Here we look at 10 crystals that contain zirconium. Their minimum direct gaps were calculated in SIESTA with PBEsol, and the table below shows the results. The structures entering these calculations come from an earlier relaxation with PBE. Only the mean atomic mass stands apart here, as it is obtained from the formula and not from the calculations.

```
crystal	minimum direct gap (eV)	mean atomic mass (u)
CaZrAl2O6 (R32)	3.615	28.13
La4Zr3O12 (R-3)	3.880	53.75
SrCaZrTiO6 (P4/n)	2.711	36.28
Zr4SeS7 (R3m)	0.285	55.69
PbZrO3 (Amm2)	2.809	69.28
ZrO2 (Pca2_1)	3.823	41.07
Sr2ZrTiO6 (Pmm2)	2.821	41.03
ZrSi5N8 (Pm)	2.550	24.55
ZrGeO4 (I-4m2)	2.944	37.98
Zr3TiO8 (I-42m)	3.392	37.46
```

Knowing the minimum direct gap of a crystal here tells you little about its mean atomic mass, since the two show no clear connection.